## Films that contain germanium: calculated ionisation energy and band gap

The following table gives calculated ionisation energy and band gap for 6 films that contain germanium. The calculations used PBEsol and were carried out in GPAW.

| crystal | crystal structure | film | ionisation energy (eV) | band gap (eV) |
|---|---|---|---|---|
| GeSnO4(010) | P2_1/c | 4.6 Å | 8.19 | 2.05 |
| SiGe4(001) | C2/m | 8.5 Å, H-capped | 4.80 | 1.30 |
| Ge3SnTe2Se2(010) | Cm | 6.2 Å | 4.69 | 0.51 |
| Si2Ge(010) | C2/m | 7.8 Å, H-capped | 4.62 | 1.08 |
| SiGe(0001) | P-6m2 | 6.4 Å, H-capped | 4.57 | 0.96 |
| Si4GeSn(010) | Imm2 | 8.0 Å, H-capped | 4.45 | 0.79 |

In most rows, a higher ionisation energy is paired with a larger band gap. Treat this as a tendency, not a rule. Ge3SnTe2Se2(010) and SiGe(0001) go against this tendency. The ionisation energy of Ge3SnTe2Se2(010) (4.69 eV) is higher than that of SiGe(0001) (4.57 eV), yet its band gap (0.51 eV) is smaller than the band gap of SiGe(0001) (0.96 eV).